The table holds 14 films with (11-20) faces with their minimum direct gap and electron affinity, all calculated with PBE using CP2K. The structures are not relaxed at this level. I took them from a PBEsol relaxation done beforehand.

| crystal | crystal structure | film | minimum direct gap (eV) | electron affinity (eV) |
|---|---|---|---|---|
| Al3As2P(11-20) | P3m1 | 5.9 Å | 0.382 | 5.220 |
| AlInS3(11-20) | R3c | 12.6 Å | 1.024 | 4.984 |
| WSiC2(11-20) | P3m1 | 4.6 Å | 0.277 | 4.656 |
| Al2PN(11-20) | R3m | 8.6 Å | 0.967 | 4.415 |
| MgGaInO4(11-20) | R3m | 8.4 Å | 1.834 | 4.225 |
| Hg2SeS(11-20) | P3m1 | 4.3 Å | 1.518 | 3.969 |
| Ti2SiO3(11-20) | – | 8 Å, Si at the surface | 0.381 | 3.927 |
| GaAlP2(11-20) | R3m | 3.9 Å | 2.209 | 3.789 |
| AlGaCu2O4(11-20) | P-3m1 | 7.3 Å | 0.838 | 3.715 |
| CaAlInO4(11-20) | R3m | 5.1 Å | 1.785 | 3.281 |
| AlBN2(11-20) | P3m1 | 8.6 Å | 2.732 | 2.398 |
| Li2BrCl(11-20) | P3m1 | 16.0 Å | 5.213 | 2.147 |
| YAlN2(11-20) | P3m1 | 3.5 Å | 1.871 | 1.774 |
| SnC(11-20) | wurtzite | 3.6 Å, H-capped | 4.357 | 1.280 |

Al3As2P(11-20) has the largest electron affinity in the table (5.220 eV), and SnC(11-20) has the smallest electron affinity (1.280 eV). As a rough rule, a larger electron affinity comes with a smaller minimum direct gap in these crystals. I note AlInS3(11-20) as an exception. Against Ti2SiO3(11-20), it has the larger electron affinity (4.984 eV against 3.927 eV), while its minimum direct gap is larger (1.024 eV against 0.381 eV). Averaged over the 3 crystals that contain phosphorus, the electron affinity is 4.475 eV. For the rest it is 3.305 eV.